Using the unnamed code with PBEsol, the density, band gap and formation energy of 6 crystals of space group R-3m that contain oxygen were calculated, and they are listed in the following table. The column for mean atomic mass follows from the formula of each crystal and does not depend on the calculations.

```
crystal,density (g/cm³),band gap (eV),mean atomic mass (u),formation energy (eV/atom)
Zr3HfO8,7.44,3.37,48.3,-3.481
HfTi3O8,6.55,1.35,37.5,-3.019
HfNb3O8,7.94,0.00,48.8,-2.676
GdSiO,6.42,0.49,67.1,-2.215
LaSiO,5.15,0.47,61.0,-2.155
NdSiO,5.74,0.00,62.8,-2.120
```

Crystals with a higher formation energy mostly have a smaller band gap. An exception is LaSiO, whose formation energy of -2.155 eV/atom is higher than that of HfNb3O8 (-2.676 eV/atom), while its band gap, 0.47 eV, is larger than that of HfNb3O8, 0.00 eV.